**Mean nearest-neighbour distance and bulk modulus of crystals that contain zirconium**

For 13 crystals that contain zirconium, we calculated the mean nearest-neighbour distance and bulk modulus with PBE+D3(BJ) in the unnamed code, and the results are gathered in the table below.

| crystal | mean nearest-neighbour distance (Å) | bulk modulus (GPa) |
|---|---|---|
| Zr2TiSnN4Cl4 (Fmm2) | 2.20 | 40 |
| Sr2ZrHfO6 (P4/mmm) | 2.24 | 161 |
| ZrPtS4 (P2/c) | 2.44 | 38 |
| ZrWS4 (P-3m1) | 2.48 | 53 |
| ZrNb2SnS8 (P3m1) | 2.52 | 43 |
| Zr2Se3S (Cm) | 2.62 | 37 |
| Zr3PtSe8 (P-3m1) | 2.62 | 36 |
| ZrHf2Se5S (Cm) | 2.63 | 36 |
| Zr3HfSe8 (P-3m1) | 2.68 | 37 |
| Zr2Hf3Se10 (P-3m1) | 2.68 | 37 |
| Zr3HfP4I4 (P3m1) | 2.68 | 33 |
| ZrHfSnSe6 (P312) | 2.69 | 32 |
| ZrHfTe2Se2 (P2/m) | 2.74 | 31 |

Sr2ZrHfO6 has the highest bulk modulus of the table, 161 GPa. At the other end is ZrHfTe2Se2, with 31 GPa. Crystals with a larger mean nearest-neighbour distance mostly have a lower bulk modulus, although this is a tendency rather than a strict rule. Not every pair follows this. Although Zr3HfSe8 has a larger mean nearest-neighbour distance than Zr3PtSe8 (2.68 Å against 2.62 Å), its bulk modulus is higher (37 GPa against 36 GPa). We see the same kind of departure when comparing ZrWS4 with Zr2TiSnN4Cl4. Here ZrWS4 has the larger mean nearest-neighbour distance, 2.48 Å as opposed to 2.20 Å, and yet its bulk modulus (53 GPa) is higher than that of Zr2TiSnN4Cl4 (40 GPa).